### Sheets that contain tellurium: band gap and electron affinity

For 6 sheets that contain tellurium, the table gives the band gap and electron affinity. The calculations used optB86b-vdW as implemented in VASP. Structural relaxation had been done with r2SCAN+D3(BJ) before these calculations.

<table>
<tr><th>crystal</th><th>form</th><th>band gap (eV)</th><th>electron affinity (eV)</th></tr>
<tr><td>GaTe</td><td>single layer</td><td>1.52</td><td>3.921</td></tr>
<tr><td>AsPTe3</td><td>2 layers</td><td>0.35</td><td>4.274</td></tr>
<tr><td>As2Te3</td><td>2 layers</td><td>0.51</td><td>4.354</td></tr>
<tr><td>BiSbTe3</td><td>single layer</td><td>0.77</td><td>4.517</td></tr>
<tr><td>TiGeTe6</td><td>single layer</td><td>0.38</td><td>4.538</td></tr>
<tr><td>Sn4TeSe4S3</td><td>2 layers</td><td>0.59</td><td>5.440</td></tr>
</table>

At 5.440 eV, the electron affinity of Sn4TeSe4S3 is the largest in the set. The electron affinity of GaTe is the smallest, at 3.921 eV. The electron affinity shows no clear trend with the band gap.